Results for crystals with the Heusler structure: elastic constant C44 and mean nearest-neighbour distance

The table lists elastic constant C44 and mean nearest-neighbour distance for 15 crystals with the Heusler structure, calculated with PET-OMat-S in UPET.

| crystal | C44 (GPa) | mean nearest-neighbour distance (Å) |
|---|---|---|
| Sr2LuIn | 25.09 | 3.594 |
| Li2LaPb | 21.45 | 3.088 |
| Zr2HfAl | 51.96 | 3.009 |
| MnAu2Sn | 20.46 | 2.907 |
| MgAlAg2 | 50.86 | 2.821 |
| TiGa2Ag | 19.54 | 2.793 |
| Ta2OsMo | 105.39 | 2.775 |
| TiAl2Pt | 49.74 | 2.702 |
| MnTlNi2 | 60.58 | 2.650 |
| Mn2CrSn | 58.14 | 2.627 |
| Al2NiRu | 112.99 | 2.550 |
| Ni2CuAg | 83.58 | 2.549 |
| AlCo2Mo | 109.28 | 2.548 |
| AlNi2Ge | 65.18 | 2.515 |
| VFe2Si | 108.98 | 2.436 |

In mean nearest-neighbour distance, the table spans from VFe2Si, at 2.436 Å, up to Sr2LuIn, at 3.594 Å. On the whole, elastic constant C44 and mean nearest-neighbour distance move in opposite directions here: where the elastic constant C44 is higher, the mean nearest-neighbour distance is mostly smaller. A departure from this pattern is seen for Sr2LuIn and TiGa2Ag. Their elastic constants C44 are 25.09 GPa and 19.54 GPa, so Sr2LuIn has the higher elastic constant C44, but the mean nearest-neighbour distances are 3.594 Å and 2.793 Å, so the mean nearest-neighbour distance of Sr2LuIn is larger.